# Point defects in crystals that contain germanium: defect formation energy, maximum shift of a host atom and outward shift of the neighbours

Below you'll find defect formation energy, maximum shift of a host atom and outward shift of the neighbours for 7 point defects in crystals that contain germanium. These are calculated values. I used MACE 0.3.16 with MACE-MPA-0.

```
crystal,crystal structure,defect,defect formation energy (eV),max. shift of a host atom (Å),mean outward shift of neighbours (Å)
Zn4SiGeO8,I-4,"Ge-on-Zn antisite, cell of 28 atoms",1.8,0.47,0.15
Si13Ge3,Cm,"Si vacancy (site 9 of 13), cell of 31 atoms",2.9,0.76,0.14
IrGeP,Pmn2_1,"Ge-on-P antisite, cell of 24 atoms",0.7,0.10,0.09
Si2Ge3Sn,Cm,"Ge-on-Si antisite (site 3 of 4), cell of 36 atoms",-0.1,0.06,0.05
Si9Ge,Cm,"Ge-on-Si antisite (site 2 of 9), cell of 30 atoms",0.1,0.03,0.03
Ge3SnPb2,I-4m2,"Ge-on-Sn antisite, cell of 30 atoms",0.1,0.16,-0.16
Ge9Sn,R3m,"Ge vacancy (site 3 of 9), cell of 29 atoms",0.5,0.47,-0.41
```

The Si vacancy in Si13Ge3 has the highest defect formation energy, at 2.9 eV. The Ge-on-Si antisite in Si2Ge3Sn has the lowest, at −0.1 eV. If you sort by defect formation energy, the maximum shift of a host atom mostly rises along with it. A higher defect formation energy tends to mean a larger maximum shift of a host atom. Compare the Ge-on-P antisite in IrGeP with the Ge-on-Sn antisite in Ge3SnPb2. The Ge-on-P antisite in IrGeP has a higher defect formation energy (0.7 eV against 0.1 eV). Its maximum shift of a host atom, though, is smaller: 0.10 Å against 0.16 Å. Group the crystals by whether they contain tin. The 3 that do have a mean defect formation energy of 0.2 eV. The others come to 1.4 eV. The defects are neutral. Their energies are for atoms exchanged with the pure elements.